# Crystals that contain germanium: density of states near the Fermi level and volume per atom

Here I have collected density of states near the Fermi level and volume per atom for 10 crystals that contain germanium. All values were calculated with PBE, using VASP.

| crystal | structure | DOS within 0.2 eV of the Fermi level (states/eV per atom) | volume per atom (Å³) |
|---|---|---|---|
| LaSiGe | I-4m2 | 0.434 | 23.1 |
| CoNiSiGe | Pm | 0.364 | 12.7 |
| Hf4Ge3Sn | R3m | 0.420 | 21.4 |
| Co2SiGe | Pmn2_1 | 0.528 | 12.4 |
| LiMg2Ge | Heusler | 0.488 | 19.1 |
| Si2Ge3Pb2C | Amm2 | 0.302 | 24.0 |
| Si2GeSn2 | R3m | 0.213 | 26.9 |
| CaGe | Cmcm | 0.432 | 25.1 |
| CrGeTe2 | Pnnm | 0.261 | 25.6 |
| NbVSiGe | Pmmm | 0.654 | 15.2 |

The density of states near the Fermi level is highest for NbVSiGe, with 0.654 states/eV per atom, and lowest for Si2GeSn2, with 0.213 states/eV per atom. In most pairs of crystals, the one with the higher density of states near the Fermi level has the smaller volume per atom. For LaSiGe and CoNiSiGe the order is different: LaSiGe has the higher density of states near the Fermi level (0.434 states/eV per atom versus 0.364 states/eV per atom), while its volume per atom (23.1 Å³) is larger than that of CoNiSiGe (12.7 Å³).